## Crystals that contain oxygen: maximum atomic spin moments

Calculations with HSE06 in VASP give the maximum atomic spin moments of the 8 crystals that contain oxygen listed in the table below. The geometry of each crystal comes from an earlier relaxation with PBEsol, which is a different method from the one used here. The mean atomic mass in the table is not a result of the calculations. It follows directly from the formula.

| crystal | structure | mean atomic mass (u) | max. spin moment of an atom (μB) |
|---|---|---|---|
| Ba2NbFeO6 | P4/mmm | 51.9 | 4.23 |
| CeGaO3 | cubic perovskite | 51.6 | 0.98 |
| LaFeO3 | cubic perovskite | 48.6 | 4.25 |
| La2AlFeO6 | R-3m | 45.7 | 4.21 |
| GdAlGa2O6 | R3 | 42.0 | 6.84 |
| BaMoP2O8 | C2/m | 35.3 | 1.71 |
| NbVO4 | I-4m2 | 34.6 | 1.86 |
| FeHO2 | C2/c | 22.2 | 4.16 |

The largest maximum atomic spin moment in the table belongs to GdAlGa2O6 (6.84 μB), the smallest to CeGaO3 (0.98 μB). For the crystals at hand, the mean atomic mass does not follow the maximum atomic spin moment in any recognisable way. In maximum atomic spin moment, La2AlFeO6 and FeHO2 are almost alike, at 4.21 μB and 4.16 μB. In mean atomic mass they are not: La2AlFeO6 has 45.7 u, FeHO2 has 22.2 u.

A word of caution is in order: the calculations do not establish that each of these crystals can be made, and some of them exist only on paper.